Table of mean nearest-neighbour distance and bulk modulus for crystals that contain silver

Calculated here with PBEsol in VASP: mean nearest-neighbour distance and bulk modulus of 11 crystals that contain silver, one row per crystal. The mean atomic mass is not a calculated result but follows directly from the formula.

| crystal | structure | mean nearest-neighbour distance (Å) | bulk modulus (GPa) | mean atomic mass (u) |
|---|---|---|---|---|
| AgPd3 | Cu3Au type | 2.77 | 180.27 | 106.78 |
| Ag2AsPN4 | I-4 | 1.84 | 171.05 | 47.21 |
| NbAg | P4/mmm | 2.74 | 166.42 | 100.39 |
| Cu2AgSb | P-6m2 | 2.54 | 100.18 | 89.18 |
| Mg2AgRh | Heusler | 2.74 | 99.66 | 64.85 |
| YAgS2 | R-3m | 2.73 | 77.91 | 65.22 |
| Sc2CuAgS4 | I-42m | 2.35 | 72.45 | 48.70 |
| Mg4Ag3PdSb4 | P-43m | 2.74 | 72.31 | 84.52 |
| Al2Ag2SeS3 | C2 | 2.34 | 70.50 | 55.61 |
| Ca3Ag3BiP2 | P-6 | 2.79 | 66.85 | 79.42 |
| AgInTe2 | P-4m2 | 2.76 | 44.72 | 119.47 |

Crystals with a larger mean nearest-neighbour distance tend to have a higher mean atomic mass as well, though not in every case. An exception is Mg2AgRh against Cu2AgSb. Its mean nearest-neighbour distance is larger (2.74 Å against 2.54 Å), yet its mean atomic mass is lower (64.85 u against 89.18 u). At the top of the range sits Ca3Ag3BiP2, with a mean nearest-neighbour distance of 2.79 Å. Ag2AsPN4 is at the bottom with 1.84 Å.